The following data cover 11 point defects in crystals that contain titanium. Their distance to the site's neighbours and density of states near the Fermi level were calculated with r2SCAN, using the unnamed plane-wave code.

```
crystal     crystal structure                                           defect  mean distance to neighbours (Å)  DOS within 0.4 eV of the Fermi level (states/eV per atom)
ZrHfTi2W8                P3m1                                         16.7% Nb                             3.14                                                       0.50
Ti                        hcp                                         2.08% Ga                             2.86                                                       1.11
Ti10Ga6C                P-31m                       Zn-doped, cell of 51 atoms                             2.83                                                       0.86
TiTaSi2                 P-6m2                       Nb-doped, cell of 36 atoms                             2.81                                                       0.46
Ti3VSi2Ge2               Pmmm  25% Al, −1.6% biaxial strain in the (001) plane                             2.78                                                       0.61
Ti5Si3               P6_3/mcm                       Al-doped, cell of 48 atoms                             2.74                                                       0.64
ZrHfTi2Si4                P-1                       Ge-doped, cell of 32 atoms                             2.68                                                       0.34
TiC                 rock salt                       Ge-doped, cell of 54 atoms                             2.36                                                       0.15
TiTa3C3                   R3m                       Sc-doped, cell of 28 atoms                             2.29                                                       0.33
ZrHf3Ti2N6               C2/m                       Nb-doped, cell of 24 atoms                             2.26                                                       0.35
Ti3Nb2CN4                  Cm                                         16.7% Ta                             2.17                                                       0.39
```

The values of density of states near the Fermi level span the interval between Ge-doped TiC, with 0.15 states/eV per atom, and Ti with 2.08% Ga, with 1.11 states/eV per atom. Crystals with a larger distance to the site's neighbours tend to have a higher density of states near the Fermi level as well. The tendency does not hold for Ge-doped TiC and Ti3Nb2CN4 with 16.7% Ta. Here the crystal with the larger distance to the site's neighbours, Ge-doped TiC (2.36 Å against 2.17 Å), has the lower density of states near the Fermi level (0.15 states/eV per atom against 0.39 states/eV per atom). Compare Zn-doped Ti10Ga6C and Nb-doped TiTaSi2: the distance to the site's neighbours differs little (2.83 Å against 2.81 Å), while the density of states near the Fermi level differs markedly (0.86 states/eV per atom against 0.46 states/eV per atom).